## Calculated defect formation energy, maximum shift of a host atom and outward shift of the neighbours of point defects in crystals that contain aluminium

PET-OMat-S calculations in UPET 0.3.1 give the defect formation energy, maximum shift of a host atom and outward shift of the neighbours shown below for 9 point defects in crystals that contain aluminium.

```
crystal      crystal structure                                             defect  defect formation energy (eV)  max. shift of a host atom (Å)  mean outward shift of neighbours (Å)
GaAlP2                   P-4m2         Ga vacancy (site 2 of 2), cell of 23 atoms                          4.35                            0.1                                  -0.1
Al2Si                CdI2 type                Al-on-Si antisite, cell of 27 atoms                         -0.13                            0.1                                   0.0
Sc2Ta2Al3               P6/mmm                Ta-on-Al antisite, cell of 28 atoms                          1.47                            0.0                                   0.0
AlNiCu                    P3m1                Al-on-Cu antisite, cell of 27 atoms                         -0.67                            0.1                                   0.0
Al3Rh2Ru                P4/mmm                Rh-on-Ru antisite, cell of 24 atoms                         -0.98                            0.0                                   0.0
Al2SiO5                   Pnma                       Si vacancy, cell of 31 atoms                         14.60                            0.3                                   0.1
Al2GaIn2As5                R3m  As-on-Al antisite (site 1 of 2), cell of 30 atoms                          1.90                            0.2                                   0.1
LaAlO3                    Cmcm         Al vacancy (site 2 of 2), cell of 29 atoms                         11.69                            0.3                                   0.2
Zr2AlN                P6_3/mmc                 Al-on-N antisite, cell of 32 atoms                          6.76                            0.2                                   0.2
```

The defect formation energy spans from -0.98 eV for the Rh-on-Ru antisite in Al3Rh2Ru to 14.60 eV for the Si vacancy in Al2SiO5. Broadly, a crystal with a larger maximum shift of a host atom also has a higher defect formation energy. One case against the tendency is the Al-on-Cu antisite in AlNiCu versus the Ta-on-Al antisite in Sc2Ta2Al3: maximum shift of a host atom 0.1 Å against 0.0 Å, but defect formation energy -0.67 eV against 1.47 eV, so the defect formation energy of the Al-on-Cu antisite in AlNiCu is lower. The energies given are for neutral defects and for exchange of atoms with the pure elements.